Data brief on crystals of space group R3 that contain oxygen: elastic constant C33 and lattice parameter a

For 9 crystals of space group R3 that contain oxygen, I give the elastic constant C33 and lattice parameter a below. These are calculated values, obtained with PBE as implemented in the unnamed code.

| crystal | C33 (GPa) | a (Å) |
|---|---|---|
| Li2TaPO6 | 335.5 | 4.954 |
| Li2TaAsO6 | 303.4 | 5.058 |
| LuAl3O6 | 299.7 | 5.040 |
| Li2TaSbO6 | 275.9 | 5.188 |
| Zn2GeSnO6 | 262.6 | 5.221 |
| Mg2HfSnO6 | 255.6 | 5.306 |
| Li2TaNbO6 | 233.8 | 5.250 |
| LaGaIn2O6 | 178.6 | 5.577 |
| Zn2SiSnO6 | 176.1 | 5.129 |

- The elastic constant C33 is highest for Li2TaPO6 and lowest for Zn2SiSnO6, at 335.5 GPa and 176.1 GPa respectively.
- I see a tendency for a higher elastic constant C33 to go with a smaller lattice parameter a. It is not without exceptions.
- Mg2HfSnO6 and Zn2SiSnO6 do not fit the tendency. With 255.6 GPa against 176.1 GPa, Mg2HfSnO6 has the higher elastic constant C33, while its lattice parameter a of 5.306 Å is larger than the 5.129 Å of Zn2SiSnO6.
- The series Li2TaPO6 335.5 GPa, Li2TaAsO6 303.4 GPa, Li2TaSbO6 275.9 GPa varies a single element down its group. The elastic constant C33 falls throughout.
- The crystals that contain tantalum, 4 in number, average 287.1 GPa in elastic constant C33, while the rest average 234.5 GPa.